**Computed lattice parameter b and volume per atom for crystals of space group Immm**

This table covers 10 crystals of space group Immm. It shows the lattice parameter b and volume per atom of each. The values were computed with r2SCAN+SOC, using the unnamed plane-wave code.

| crystal | b (Å) | volume per atom (Å³) |
|---|---|---|
| Sc3In2N5 | 4.58 | 11.89 |
| Lu2AlSi2 | 5.62 | 18.81 |
| Ti2VC3 | 4.26 | 9.68 |
| HfTi2C3 | 4.45 | 10.96 |
| Hf2AlSi2 | 5.57 | 16.56 |
| ZrTi2C3 | 4.48 | 11.17 |
| Sc2AlSi2 | 5.52 | 17.49 |
| Ti2TaC3 | 4.38 | 10.47 |
| Zr2AlSi2 | 5.60 | 17.17 |
| Li9Bi2Sb | 6.63 | 18.34 |

Crystals with a larger lattice parameter b mostly have a larger volume per atom as well. This is a tendency, not a strict rule. An exception: Hf2AlSi2 has a lattice parameter b of 5.57 Å, above the 5.52 Å of Sc2AlSi2. Its volume per atom, 16.56 Å³, is smaller than the 17.49 Å³ of Sc2AlSi2. Lu2AlSi2 has the largest volume per atom in the table, at 18.81 Å³. Ti2VC3 has the smallest, at 9.68 Å³.